**Results for crystals that contain tin, mean nearest-neighbour distance, Poisson's ratio and bulk modulus**

I calculated the mean nearest-neighbour distance, Poisson's ratio and bulk modulus of 11 crystals that contain tin with MACE-MPA-0 in MACE 0.3.16. The results are in the table. Unlike the other columns, the mean atomic mass follows directly from the formula.

| crystal | structure | mean nearest-neighbour distance (Å) | Poisson's ratio | mean atomic mass (u) | bulk modulus (GPa) |
|---|---|---|---|---|---|
| HfSi2Ge2Sn3O16 | Pmm2 | 1.88 | 0.27 | 41.3 | 209 |
| LaSnPb2 | P4/mmm | 3.46 | 0.32 | 168.0 | 52 |
| NaLaSn2O6 | C2/m | 2.07 | 0.26 | 49.5 | 47 |
| CaSnSe2 | R-3m | 3.01 | 0.28 | 79.2 | 49 |
| CdGe2SnO7 | C2 | 1.83 | 0.35 | 44.4 | 123 |
| Y4Hf3SnO14 | R-3m | 2.13 | 0.27 | 56.1 | 181 |
| Si4SnC5 | I-4 | 1.93 | 0.21 | 29.1 | 189 |
| Mn3CuAu2Sn2 | Amm2 | 2.78 | 0.36 | 107.5 | 81 |
| ZrGe2SnO8 | P-1 | 1.93 | 0.27 | 40.3 | 211 |
| Si4Ge4Sn3Pb | Cm | 2.48 | 0.33 | 80.5 | 59 |
| SiGe2SnO8 | Pmmm | 1.89 | 0.25 | 35.0 | 207 |

There is a tendency for the bulk modulus to be lower in crystals whose mean atomic mass is higher. Not every pair follows the tendency. Mn3CuAu2Sn2 has a higher mean atomic mass than NaLaSn2O6 (107.5 u against 49.5 u), yet its bulk modulus of 81 GPa is higher than the 47 GPa of NaLaSn2O6. The same kind of exception occurs for HfSi2Ge2Sn3O16 and Si4SnC5. Although HfSi2Ge2Sn3O16 has the higher mean atomic mass of the two (41.3 u against 29.1 u), its bulk modulus is higher: 209 GPa against 189 GPa. Of the crystals, 6 contain oxygen. Their mean bulk modulus is 163 GPa, that of the others 86 GPa.